Computed electron affinity, ionisation energy and minimum direct gap, films that contain selenium

The table lists electron affinity, ionisation energy and minimum direct gap for 12 films that contain selenium, calculated with HSE06 in VASP 6.6.1. Relaxation was done separately, with PBE, ahead of these calculations.

```
crystal              crystal structure                    film  electron affinity (eV)  ionisation energy (eV)  minimum direct gap (eV)
ZnHgSeS(11-20)                     R3m                   8.3 Å                    4.30                     6.4                      2.1
Mg2Sn2TeSeC2(11-20)                  –  8 Å, Se at the surface                    4.55                     4.8                      0.5
Li4SeS(11-20)                     R-3m                   4.2 Å                    1.73                     5.8                      4.2
Cd2HgSeS2(11-20)                  P3m1                   8.5 Å                    4.30                     6.3                      2.0
PtSnSe(001)                      P2_13                  12.7 Å                    4.60                     5.5                      1.0
MgPbSeS(11-20)                     R3m                   6.1 Å                    3.59                     5.0                      1.4
CdPbTeSe(11-20)                    R3m                   8.7 Å                    3.21                     5.5                      2.5
HgSe(110)                  zinc blende                  20.0 Å                    5.30                     5.8                      0.5
Ag2Se(001)                  P2_12_12_1                  15.4 Å                    5.25                     5.6                      0.5
Zn2SeS(11-20)                     P3m1                   3.9 Å                    2.88                     6.8                      4.0
HfSiSe(100)                     P4/nmm                   3.6 Å                    4.63                     5.1                      0.5
NaBiTeSe(11-20)                    R3m                   6.5 Å                    3.89                     5.1                      1.2
```

Crystals that contain sulfur, 5 in all, show a mean minimum direct gap of 2.7 eV. For the others the mean is 1.0 eV. Where the electron affinity is larger, the minimum direct gap is smaller in most cases. ZnHgSeS(11-20) and MgPbSeS(11-20) run against this: ZnHgSeS(11-20) has the larger electron affinity (4.30 eV against 3.59 eV), yet its minimum direct gap is larger, 2.1 eV against 1.4 eV.